Data for crystals that contain nitrogen: elastic constant C12 and transverse speed of sound

Listed below are the elastic constant C12 and transverse speed of sound of 16 crystals that contain nitrogen. All values were obtained from calculations with PBE in the unnamed code.

| crystal | structure | C12 (GPa) | transverse speed of sound (km/s) |
|---|---|---|---|
| Ga3In2N5 | R-3m | 141.85 | 3.52 |
| Si3Ge3N8 | R-3m | 123.40 | 6.18 |
| Ti2Nb3N5 | R-3m | 175.75 | 4.56 |
| AlBN2 | P3m1 | 167.76 | 6.59 |
| MoN | NiAs type | 242.66 | 3.62 |
| Sc3In2N5 | R-3m | 103.76 | 4.26 |
| BaCaNCl | R3m | 33.64 | 2.39 |
| HfTi4N5 | R-3m | 134.03 | 4.94 |
| YSc3InN5 | R3m | 100.60 | 4.65 |
| HfMoN2 | P-6m2 | 183.08 | 3.25 |
| ScGaN2 | P3m1 | 107.83 | 3.62 |
| YAl2N3 | P-3m1 | 132.01 | 4.87 |
| Mg4Si3SnN8 | P3m1 | 99.87 | 4.46 |
| Hf3CN2 | I4/mmm | 172.52 | 3.69 |
| La2Si3N4O3 | P-42_1m | 110.82 | 4.08 |
| YSc3GaN5 | R3m | 121.12 | 4.45 |

In this set, the transverse speed of sound is highest for AlBN2 and lowest for BaCaNCl, with values of 6.59 km/s and 2.39 km/s. The transverse speed of sound and the elastic constant C12 do not appear to be related in any clear way here.